Here we look at 11 crystals of space group P3m1. Their formation energy and density of states near the Fermi level were calculated with PBE in CP2K and are given in the table. We list the mean atomic mass for reference. It is worked out from the formula, not from the calculations.

| crystal | mean atomic mass (u) | formation energy (eV/atom) | DOS within 0.2 eV of the Fermi level (states/eV per atom) |
|---|---|---|---|
| Ni2BrN | 52.82 | 0.2391 | 1.02 |
| HfNbWC3 | 81.88 | −0.5525 | 0.35 |
| NbWSiC | 79.21 | −0.1497 | 0.68 |
| Nb3W2Mo | 123.72 | −0.0411 | 0.62 |
| Nb2GeSn | 94.29 | 0.2862 | 0.99 |
| NbSnPbC | 107.71 | 0.7031 | 0.64 |
| Al3CoNiRu | 49.94 | −0.6278 | 0.45 |
| Al6CoNiRu | 42.29 | −0.3321 | 0.54 |
| AuSn2SbTe5 | 132.68 | −0.1284 | 0.63 |
| In2PdSn | 113.69 | −0.1250 | 0.51 |
| Al2GaPt2 | 102.77 | −0.8628 | 0.18 |

Crystals with a higher density of states near the Fermi level mostly have a higher formation energy as well. NbWSiC and Nb3W2Mo go against this. Although NbWSiC has the higher density of states near the Fermi level of the two, 0.68 states/eV per atom against 0.62 states/eV per atom, its formation energy is lower, −0.1497 eV/atom against −0.0411 eV/atom. Likewise, Ni2BrN has a higher density of states near the Fermi level than NbSnPbC (1.02 states/eV per atom and 0.64 states/eV per atom, respectively), while its formation energy is lower (0.2391 eV/atom against 0.7031 eV/atom).